# Table of maximum atomic spin moments for crystals that contain vanadium

This table holds maximum atomic spin moments for 9 crystals that contain vanadium. The values come from HSE06 calculations run in VASP. The geometries were taken from an earlier relaxation with rev-vdW-DF2. Unlike the other columns, the mean atomic mass comes from the formula and was not calculated.

```
crystal           max. spin moment of an atom (μB)  mean atomic mass (u)
VTe2 (P6_3mc)                                1.815                 102.0
V2Ge2Te5 (P-3m1)                             2.102                  98.3
VBr3 (R-3)                                   1.911                  72.7
Ti2VSe4S2 (P3m1)                             1.357                  58.5
ZrVSnS6 (P3m1)                               1.191                  50.4
ZrVMoS6 (P3m1)                               1.236                  47.8
ZrTiVS6 (P3m1)                               1.269                  42.5
V2Ge2O5 (P-3m1)                              1.161                  36.3
VMoO5 (P4/n)                                 0.998                  32.4
```

For the maximum atomic spin moment, the two ends of the table are VMoO5 at 0.998 μB and V2Ge2Te5 at 2.102 μB. The mean atomic mass and the maximum atomic spin moment tend to rise together: a higher mean atomic mass usually comes with a larger maximum atomic spin moment.

The tendency does not hold for ZrVSnS6 and ZrTiVS6. The mean atomic mass of ZrVSnS6 is higher, at 50.4 u against 42.5 u, but its maximum atomic spin moment is smaller: 1.191 μB against 1.269 μB. For the 4 crystals that contain sulfur, the mean maximum atomic spin moment is 1.263 μB. For all other crystals it is 1.597 μB.